Calculated values for films with (010) faces: surface energy and mean nearest-neighbour distance

Collected below are the surface energy and mean nearest-neighbour distance of 9 films with (010) faces, obtained from PET-OMat-S calculations carried out with UPET 0.3.1.

```
crystal         crystal structure    film  surface energy (J/m²)  mean nearest-neighbour distance (Å)
MnCoP2(010)                Pmn2_1   5.1 Å                   2.19                                2.252
ZnGeN2(010)                P2_1/c   6.4 Å                   1.20                                1.855
AlBN2(010)                 Pmc2_1  15.1 Å                   2.75                                1.664
Sb2Te2Se(010)                  Pm  10.5 Å                   0.34                                2.801
Zr2GaBi(010)                 Amm2   3.9 Å                   1.29                                2.800
AlGa2As2P(010)               Imm2  17.8 Å                   0.56                                2.417
Sb4Te5Se(010)                  Cm   6.3 Å                   0.26                                2.821
TiSi(010)                    Pnma   9.1 Å                   1.86                                2.472
GaInAsP(010)               Pmc2_1  14.3 Å                   0.49                                2.479
```

The highest surface energy in the table, 2.75 J/m², belongs to AlBN2(010), whereas Sb4Te5Se(010) has the lowest, 0.26 J/m². Broadly speaking, mean nearest-neighbour distance and surface energy move in opposite directions: the crystals whose mean nearest-neighbour distance is larger mostly show a lower surface energy. The tendency is not without exceptions. Thus Zr2GaBi(010) has a larger mean nearest-neighbour distance than AlGa2As2P(010) (2.800 Å against 2.417 Å), yet its surface energy is higher: 1.29 J/m² compared with 0.56 J/m². Between Zr2GaBi(010) and Sb4Te5Se(010), the mean nearest-neighbour distance hardly differs (2.800 Å compared with 2.821 Å), while the surface energy differs markedly (1.29 J/m² compared with 0.26 J/m²).